### A table of density and band gap for crystals of space group Pm that contain nitrogen

We start with 10 crystals of space group Pm that contain nitrogen. Their density and band gap were calculated with rev-vdW-DF2 in CP2K, and the table shows the results.

```
crystal	density (g/cm³)	band gap (eV)
TiTaWN3	12.4	0.00
GaIn3N4	6.5	0.00
SiGe3Sn2N8	5.2	1.22
Nb3Ga3N8	5.1	1.46
Al3In2B3N8	4.8	1.81
Nb3AlGa2N8	4.7	1.49
Si2Ge3SnN8	4.7	2.02
Sc3GaN4	4.2	1.14
Nb3Al3N8	4.1	1.59
GaAl3N4	3.9	3.42
```

Of all the crystals in the table, TiTaWN3 has the highest density, at 12.4 g/cm³, and GaAl3N4 the lowest density, at 3.9 g/cm³. A higher density and a smaller band gap tend to go together in these crystals, even if not every crystal fits the pattern. One exception is worth pointing out: Al3In2B3N8 has a higher density than Sc3GaN4 (4.8 g/cm³ against 4.2 g/cm³), but its band gap is larger, 1.81 eV compared with 1.14 eV. Another exception is found with Si2Ge3SnN8 and Nb3Al3N8. Si2Ge3SnN8 has the higher density of the two (4.7 g/cm³ against 4.1 g/cm³), yet its band gap is larger than that of Nb3Al3N8 (2.02 eV against 1.59 eV).